### Maximum shift of a host atom, outward shift of the neighbours and defect formation energy, computed for point defects in crystals that contain silicon

Values of maximum shift of a host atom, outward shift of the neighbours and defect formation energy for 15 point defects in crystals that contain silicon are given below. They were computed with VASP 6.6.1 using PBE.

| crystal | crystal structure | defect | max. shift of a host atom (Å) | mean outward shift of neighbours (Å) | defect formation energy (eV) |
|---|---|---|---|---|---|
| TiCoSi | P-62m | Si vacancy (next to 3 Co and 6 Ti), cell of 26 atoms | 0.220 | -0.112 | 3.3 |
| Pd2Si | P-62m | Si vacancy (site 2 of 2), cell of 26 atoms | 0.192 | -0.036 | 0.6 |
| SnSiO4 | P-42_1m | Si vacancy, cell of 23 atoms | 0.204 | 0.146 | 13.0 |
| Si5PbC6 | P3m1 | C vacancy (site 5 of 6), cell of 35 atoms | 0.233 | -0.027 | 4.3 |
| TiSiO4 | I-4m2 | Si-on-Ti antisite, −1.5% biaxial strain in the (001) plane, cell of 24 atoms | 0.164 | -0.162 | 1.1 |
| Si7C | P-43m | C-on-Si antisite (next to 4 Si), cell of 32 atoms | 0.327 | -0.323 | -0.7 |
| Co3NiSi8 | Pmmm | Si vacancy (next to 3 Co, 1 Ni and 6 Si), cell of 23 atoms | 0.135 | -0.016 | 2.1 |
| Si3Ge3N8 | R3 | Si-on-Ge antisite, cell of 28 atoms | 0.100 | -0.093 | -2.5 |
| Mg4SiSnO8 | F-43m | Sn-on-Mg antisite, cell of 28 atoms | 0.419 | 0.159 | 5.2 |
| ZnSiN2 | P3m1 | N vacancy (next to 3 Si and 1 Zn), cell of 35 atoms | 0.137 | -0.026 | 4.4 |
| MgAu2SiO4 | P-3m1 | Au vacancy, cell of 31 atoms | 0.868 | -0.562 | 0.6 |
| TiSiC2 | P3m1 | Ti vacancy (site 2 of 4), cell of 47 atoms | 0.247 | 0.187 | 7.2 |
| TaInSi2O8 | I-4m2 | Si vacancy (site 2 of 2), cell of 35 atoms | 0.189 | 0.083 | 13.9 |
| MgSiN2 | Pna2_1 | Mg vacancy, cell of 31 atoms | 0.240 | 0.165 | 6.0 |
| HfTiSi4 | Amm2 | Si vacancy (site 3 of 4), cell of 29 atoms | 0.103 | -0.015 | 1.4 |

Among the crystals listed, outward shift of the neighbours is largest for the Ti vacancy in TiSiC2 and smallest for the Au vacancy in MgAu2SiO4, with 0.187 Å and -0.562 Å respectively. Outward shift of the neighbours and defect formation energy tend to rise together across the table. The Mg vacancy in MgSiN2 and the Si vacancy in TaInSi2O8 do not follow this tendency. The outward shift of the neighbours of the Mg vacancy in MgSiN2 is larger (0.165 Å vs. 0.083 Å), yet its defect formation energy is lower than that of the Si vacancy in TaInSi2O8 (6.0 eV vs. 13.9 eV). Each defect is neutral, and its energy is computed for atoms exchanged with the pure elements.